**Minimum direct gap and formation energy across crystals of three elements**

For 14 crystals of three elements, we calculated the minimum direct gap and formation energy. The calculations used r2SCAN+rVV10 and were carried out in the unnamed plane-wave code.

```
crystal    structure  minimum direct gap (eV)  formation energy (eV/atom)
LiTaO3           R3c                      4.4                      −2.981
ZrZnO3           R-3                      4.5                      −2.826
Sr5Br8Cl2       P4/n                      5.2                      −2.709
Ca2PbO4         Pbam                      2.2                      −2.429
SrNiO3        P6_3mc                      1.9                      −2.000
Be4Se3O        P-43m                      2.1                      −1.183
CsNaSe        P4/nmm                      2.0                      −0.986
NaPN2          I-42d                      5.5                      −0.856
Ge3I5Br         P3m1                      2.0                      −0.606
Ga2CCl2        P-3m1                      1.7                      −0.364
HfSi6C7          R3m                      1.6                      −0.265
W2Te3Se         P3m1                      0.9                      −0.192
CdSb4Te7       P-3m1                      0.3                      −0.181
HgGeS           P3m1                      1.5                      −0.154
```

There is a clear tendency here. The formation energy is usually lower when the minimum direct gap is larger. NaPN2 and Ca2PbO4 go against this tendency. NaPN2 has the larger minimum direct gap, 5.5 eV against 2.2 eV. Yet its formation energy is higher, −0.856 eV/atom against −2.429 eV/atom. HgGeS has the highest formation energy in the table. The lowest belongs to LiTaO3.